The minimum direct gaps of 6 crystals of space group Fmm2 were determined by r2SCAN+rVV10 calculations in VASP and are presented below. The crystal structures were relaxed beforehand with r2SCAN+D3(BJ). The mean atomic mass listed in the table is derived from the composition rather than from the calculations.

```json
[
  {"crystal": "AlB7N8", "minimum direct gap (eV)": 4.31, "mean atomic mass (u)": 13},
  {"crystal": "AlB6N7", "minimum direct gap (eV)": 4.19, "mean atomic mass (u)": 14},
  {"crystal": "InB6N7", "minimum direct gap (eV)": 3.84, "mean atomic mass (u)": 20},
  {"crystal": "ScB6N7", "minimum direct gap (eV)": 2.85, "mean atomic mass (u)": 15},
  {"crystal": "AlB7P8", "minimum direct gap (eV)": 0.93, "mean atomic mass (u)": 22},
  {"crystal": "AlB7As8", "minimum direct gap (eV)": 0.84, "mean atomic mass (u)": 44}
]
```

The largest minimum direct gap in the table, 4.31 eV, belongs to AlB7N8, and the smallest, 0.84 eV, to AlB7As8. A larger minimum direct gap is, for the most part, accompanied by a lower mean atomic mass. A counterexample is given by InB6N7 and ScB6N7. With a minimum direct gap of 3.84 eV, InB6N7 exceeds ScB6N7 (2.85 eV) in this respect, but its mean atomic mass, 20 u, is higher than the 15 u found for ScB6N7. Along AlB7N8 4.31 eV, AlB7P8 0.93 eV, AlB7As8 0.84 eV, the minimum direct gap diminishes with each step down the group.